**Crystals of space group Amm2: Poisson's ratio and transverse speed of sound**

For 12 crystals of space group Amm2, the Poisson's ratio and transverse speed of sound below were calculated with PET-MAD-S 1.6 in UPET 0.3.1.

```
crystal	Poisson's ratio	transverse speed of sound (km/s)
TaWSi2Ge2	0.1695	3.61
GaIn3Sb3As	0.2921	2.01
AlB3Sb2P2	0.2155	4.02
Al4SbAsP2	0.2597	3.42
GaIn3Sb3N	0.3182	1.94
GaIn3Sb3P	0.2902	2.08
VInPb2O6	0.3461	1.82
Hf3Nb5C7N	0.2292	4.20
PtRu2W	0.2602	3.10
Nb6SiC2N3	0.2764	4.12
Zn4TeS3	0.2987	2.56
Zn3CdSeS3	0.3237	2.39
```

The highest transverse speed of sound belongs to Hf3Nb5C7N, at 4.20 km/s, and the lowest transverse speed of sound to VInPb2O6, at 1.82 km/s. As a tendency, the transverse speed of sound is lower where the Poisson's ratio is higher. Compare Hf3Nb5C7N and TaWSi2Ge2: Hf3Nb5C7N has the higher Poisson's ratio (0.2292, 0.1695), but the higher transverse speed of sound (4.20 km/s, 3.61 km/s). The 4 crystals that contain indium have a mean transverse speed of sound of 1.96 km/s, the others one of 3.43 km/s. Across GaIn3Sb3N 1.94 km/s, GaIn3Sb3P 2.08 km/s, GaIn3Sb3As 2.01 km/s, where one element moves down its group, the transverse speed of sound shows no steady trend.